Below you'll find 7 crystals of space group P6_3/mmc with their minimum direct gap, bulk modulus and shear modulus. These are calculated values. The method was rVV10, run in the unnamed plane-wave code.

| crystal | minimum direct gap (eV) | bulk modulus (GPa) | shear modulus (GPa) |
|---|---|---|---|
| MoTe2 | 0.9 | 40.1 | 26.42 |
| WTe2 | 0.9 | 40.8 | 28.91 |
| MoSe2 | 1.3 | 49.7 | 30.84 |
| WSe2 | 1.4 | 51.4 | 33.85 |
| MoS2 | 1.6 | 57.5 | 35.70 |
| WS2 | 1.7 | 60.1 | 39.04 |
| WO2 | 1.5 | 111.9 | 60.98 |

Crystals with a higher shear modulus mostly have a larger minimum direct gap as well. It is a tendency, not a strict rule. WO2 is one case that doesn't fit. Its shear modulus of 60.98 GPa is higher than the 35.70 GPa of MoS2. Its minimum direct gap of 1.5 eV is smaller than the 1.6 eV of MoS2. The series MoS2 1.6 eV, MoSe2 1.3 eV, MoTe2 0.9 eV changes only one element, down the periodic table. The minimum direct gap falls throughout.